# Density of states near the Fermi level, c-axis Drude plasma energy and product of resistivity and mean free path of crystals of space group I4/m

Below are 6 crystals of space group I4/m. For each one the table gives the density of states near the Fermi level, c-axis Drude plasma energy and product of resistivity and mean free path, as calculated with PBE in VASP.

\begin{tabular}{lrrr}
\hline
crystal & DOS within 0.2 eV of the Fermi level (states/eV per atom) & c-axis Drude plasma energy (eV) & resistivity × mean free path (×10⁻¹⁶ Ω m²) \\
\hline
VAu4 & 0.89 & 3.7 & 15.701 \\
MnAu4 & 0.33 & 6.2 & 11.552 \\
CrAu4 & 0.49 & 5.5 & 10.967 \\
AgW4 & 0.80 & 5.1 & 10.399 \\
TiW4 & 0.58 & 6.2 & 9.281 \\
W4Mo & 0.48 & 7.3 & 8.282 \\
\hline
\end{tabular}

On the whole, density of states near the Fermi level and c-axis Drude plasma energy pull in opposite directions here: where the density of states near the Fermi level is higher, the c-axis Drude plasma energy is usually lower. Exceptions exist. For TiW4, the density of states near the Fermi level is 0.58 states/eV per atom and the c-axis Drude plasma energy 6.2 eV, for CrAu4 they are 0.49 states/eV per atom and 5.5 eV, so the density of states near the Fermi level of TiW4 is higher while its c-axis Drude plasma energy is higher. The table spans density of states near the Fermi level values from 0.33 states/eV per atom for MnAu4 up to 0.89 states/eV per atom for VAu4.